## Crystals of space group I4mm, calculated volume per atom and band gap

Listed: 13 crystals of space group I4mm, with their volume per atom and band gap from r2SCAN calculations in VASP.

\begin{tabular}{lrr}
\hline
crystal & volume per atom (Å³) & band gap (eV) \\
\hline
Nb2WCN2 & 10.89 & 0.000 \\
Sc4GaIn2N7 & 11.60 & 0.614 \\
LaAlPbO4 & 12.94 & 2.762 \\
SrLaGaO4 & 13.35 & 3.770 \\
Sr3HfGeO7 & 13.53 & 3.327 \\
SrLaScO4 & 14.67 & 3.783 \\
BaSrIrO4 & 14.68 & 0.000 \\
Pt4SiGe3 & 15.68 & 0.000 \\
WGeO5 & 16.12 & 2.236 \\
HfMoO5 & 19.00 & 1.315 \\
SrPd2BiAs & 23.04 & 0.000 \\
Cs2TeICl5 & 35.56 & 2.397 \\
Rb2SnI4BrCl & 40.54 & 0.759 \\
\hline
\end{tabular}

The volume per atom of SrLaScO4, 14.67 Å³, is close to that of BaSrIrO4, 14.68 Å³. Their band gaps, 3.783 eV and 0.000 eV, are not. The band gap does not follow the volume per atom in any clear way.